# Computed band gap, density and mean nearest-neighbour distance of crystals that contain sulfur

The following 10 crystals that contain sulfur were calculated with r2SCAN in VASP 6.6.1. The table gives their band gap, density and mean nearest-neighbour distance.

| crystal | band gap (eV) | density (g/cm³) | mean nearest-neighbour distance (Å) |
|---|---|---|---|
| TlCu2S2 (I4/mmm) | 0.0 | 6.834 | 2.5352 |
| HgTe4S (Pmmn) | 0.0 | 6.227 | 2.7480 |
| GaInS3 (I4/mcm) | 0.0 | 4.562 | 2.4475 |
| Hg4Te3S (Pmm2) | 0.0 | 7.649 | 2.7151 |
| Ag4TeSeS4 (Cm) | 0.0 | 6.381 | 2.6166 |
| Cd4TeSeS2 (I-4) | 1.2 | 5.242 | 2.6028 |
| Mg2SeS (I-42d) | 3.6 | 2.726 | 2.4832 |
| AlGa2InS6 (R3) | 1.5 | 4.163 | 2.4025 |
| Zr2As3S12N (Pm) | 1.1 | 2.947 | 2.1017 |
| Cd6Te4SeS (P3) | 0.9 | 5.538 | 2.6878 |

There is an inverse tendency: where the density is higher, the band gap is usually smaller. Cd6Te4SeS is an exception to this: its density is higher than that of GaInS3 (5.538 g/cm³ against 4.562 g/cm³), yet its band gap is larger (0.9 eV against 0.0 eV). The 4 crystals that contain selenium have a mean band gap of 1.4 eV, against 0.4 eV for the others.